For this exercise we took 10 crystals that contain ruthenium and calculated their formation energy, density and mean nearest-neighbour distance with r2SCAN+rVV10, using the unnamed code. The results are in the table.

| crystal | structure | formation energy (eV/atom) | density (g/cm³) | mean nearest-neighbour distance (Å) |
|---|---|---|---|---|
| Al5Ru | I4/mcm | -0.332 | 4.0 | 2.5529 |
| TiV4RuW2O20 | Pm | -2.231 | 4.1 | 1.7420 |
| Co2Ru3Si10 | I4/mmm | -0.326 | 5.6 | 2.3518 |
| Ni3RuSi4 | R3 | -0.514 | 7.1 | 2.3515 |
| ScRu2BiO6 | R3 | -1.698 | 7.8 | 2.0739 |
| Ru6MoSi6 | P6/mmm | -0.241 | 8.0 | 2.4094 |
| NiRuSiGe | Pm | -0.428 | 8.2 | 2.3514 |
| MnRu5Sn6 | C2/m | -0.108 | 9.0 | 2.6748 |
| TiTaNbRu3 | P4mm | -0.492 | 11.4 | 2.6614 |
| NiRu2 | P-62m | 0.137 | 11.6 | 2.5670 |

Looking down the mean nearest-neighbour distance column, we found the largest value for MnRu5Sn6 (2.6748 Å) and the smallest for TiV4RuW2O20 (1.7420 Å). When we sorted the crystals by formation energy, the mean nearest-neighbour distance mostly rose along with it: where the formation energy was higher, the mean nearest-neighbour distance was usually larger too. The trend did not hold for every pair. Co2Ru3Si10 had the higher formation energy (-0.326 eV/atom against -0.492 eV/atom), yet its mean nearest-neighbour distance (2.3518 Å) was smaller than that of TiTaNbRu3 (2.6614 Å).